Calculated Poisson's ratio, transverse speed of sound and mean nearest-neighbour distance are given below for 8 crystals of four elements. All values were obtained with PBEsol using VASP.

```
crystal,structure,Poisson's ratio,transverse speed of sound (km/s),mean nearest-neighbour distance (Å)
ScPb2SbO6,P4/mmm,0.271,3.18,2.1591
KLaSn2O6,P4/mmm,0.265,3.72,2.1851
Y2GaInN4,P2/m,0.335,3.09,2.2904
In3AsPN,Imm2,0.325,2.31,2.3982
In6SbAs2P3,P-4m2,0.298,2.27,2.5988
Sr3CaBr2N2,Pm,0.250,2.65,2.6832
GaInCdTe4,P222,0.293,1.60,2.6955
Mg2Zn2CdTe5,I-4m2,0.335,1.79,2.7037
```

The largest mean nearest-neighbour distance here belongs to Mg2Zn2CdTe5 (2.7037 Å), and the smallest to ScPb2SbO6 (2.1591 Å). As a rule, though not always, a higher transverse speed of sound comes with a smaller mean nearest-neighbour distance. KLaSn2O6 does not follow this pattern: its transverse speed of sound is higher than that of ScPb2SbO6 (3.72 km/s against 3.18 km/s), yet its mean nearest-neighbour distance is larger (2.1851 Å against 2.1591 Å).

Calculations of this kind do not show whether all of these crystals can be made, and some exist only on paper.